The following table collects the elastic constant C44, elastic constant C33 and elastic constant C13 for 14 crystals of space group P3m1 that contain selenium. Every entry comes from a calculation with PET-OMat-S in UPET.

| crystal | C44 (GPa) | C33 (GPa) | C13 (GPa) |
|---|---|---|---|
| ZnCuSeS | 20 | 126.24 | 45.5 |
| MgCd2Se2S | 31 | 107.11 | 40.9 |
| Zn6TeSe5 | 21 | 102.97 | 29.1 |
| Zn6Te2Se3S | 21 | 99.22 | 28.6 |
| MgZn3Te2Se2 | 15 | 87.98 | 25.3 |
| Mg6TeSeS4 | 14 | 80.89 | 31.6 |
| Mg2ZnCdSe4 | 15 | 80.68 | 30.7 |
| Hg6TeSeS4 | 12 | 79.20 | 28.6 |
| Mg2SeS | 15 | 72.82 | 34.2 |
| Mg8Te3SeS4 | 14 | 64.79 | 30.4 |
| MgHg5Te3Se3 | 11 | 59.94 | 23.8 |
| CsNaNbSe2 | 5 | 43.67 | 12.5 |
| KNaNbSe2 | 3 | 39.55 | 11.6 |
| RbNaNbSe2 | 3 | 38.94 | 10.6 |

Among the crystals, 3 contain niobium. Their elastic constant C44 averages 4 GPa, and that of the other crystals averages 17 GPa. Now compare elastic constant C33 with elastic constant C44. On the whole, the crystals with a higher elastic constant C33 are also the ones whose elastic constant C44 is higher. A departure from this is found for Mg6TeSeS4 and Mg2SeS. Although the elastic constant C33 of Mg6TeSeS4 is higher (80.89 GPa versus 72.82 GPa), its elastic constant C44 is lower (14 GPa versus 15 GPa).